### Crystals that contain nitrogen, band gaps

Calculated values of the band gaps follow for 19 crystals that contain nitrogen. The method is PBE+D3(BJ), and the program is CP2K. Before these calculations, the structures were relaxed with PBEsol. The column of mean atomic mass is derived from the formula and is not a result of the calculations.

\begin{tabular}{lrr}
\hline
crystal & band gap (eV) & mean atomic mass (u) \\
\hline
Si2GeN4 (Pm) & 3.930 & 26.4 \\
Al3Ga2InN6 (P3m1) & 1.250 & 34.9 \\
AlB3AsN3 (P3m1) & 0.000 & 22.0 \\
AlB2PN2 (Imm2) & 0.000 & 17.9 \\
Sn3N4 (P6\_3/m) & 0.291 & 58.9 \\
Al6GaSbN8 (Pm) & 0.000 & 29.1 \\
AlGa2N3 (Imm2) & 2.462 & 34.7 \\
ZnGeN2 (P2\_1/c) & 1.720 & 41.5 \\
Sn3N4 (P31c) & 0.497 & 58.9 \\
AlBN2 (P3m1) & 4.162 & 16.5 \\
Al2PN (R3m) & 0.000 & 24.7 \\
Al2B2PN3 (Pm) & 1.290 & 18.6 \\
CsSeCN (Pnma) & 3.778 & 59.5 \\
SiGe5N8 (Pm) & 2.634 & 35.9 \\
Si3Ge3N8 (P-6) & 3.448 & 29.6 \\
SiGe5N8 (F-43m) & 1.980 & 35.9 \\
Sr2ZnN2 (I4/mmm) & 0.834 & 53.7 \\
Si3N4 (P31c) & 4.708 & 20.0 \\
Al6GaInN8 (Pm) & 2.570 & 28.7 \\
\hline
\end{tabular}

For Sn3N4 (P31c), the mean atomic mass is 58.9 u and the band gap is 0.497 eV. For CsSeCN, these are 59.5 u and 3.778 eV. The mean atomic mass is nearly the same, the band gap clearly is not. For these crystals, the mean atomic mass gives no clear indication of the band gap. Averaged over the 5 crystals that contain silicon, the band gap is 3.340 eV. Averaged over the others, it is 1.347 eV.